Values of ionisation energy, electron affinity and band gap for films with (10-10) faces that contain nitrogen

With PBE0@PBE in GPAW, the ionisation energy, electron affinity and band gap were calculated for 7 films with (10-10) faces that contain nitrogen, and the table collects the results. Before these calculations, the structures were relaxed with PBE.

| crystal | crystal structure | film | ionisation energy (eV) | electron affinity (eV) | band gap (eV) |
|---|---|---|---|---|---|
| Al2GaB3P3N3(10-10) | P31m | 9.6 Å | 5.90 | 2.857 | 3.05 |
| GaN(10-10) | wurtzite | 11.2 Å | 6.89 | 3.587 | 3.30 |
| AlGa5N6(10-10) | P31m | 14.4 Å | 7.16 | 3.260 | 3.90 |
| Al5GaN6(10-10) | P31m | 4.7 Å | 6.66 | 2.822 | 3.84 |
| AlN(10-10) | – | 14 Å, Al at the surface | 6.96 | 2.293 | 4.66 |
| Al4InN5(10-10) | – | 14 Å, In at the surface | 5.94 | 3.509 | 2.43 |
| BN(10-10) | wurtzite | 4.4 Å | 6.94 | 0.709 | 6.23 |

Where the ionisation energy is higher, the band gap is mostly larger too. An exception is AlGa5N6(10-10): its ionisation energy is higher than that of BN(10-10) (7.16 eV against 6.94 eV), yet its band gap is smaller (3.90 eV against 6.23 eV). The ionisation energy hardly separates AlN(10-10) from BN(10-10), at 6.96 eV and 6.94 eV, while the band gap does, at 4.66 eV and 6.23 eV.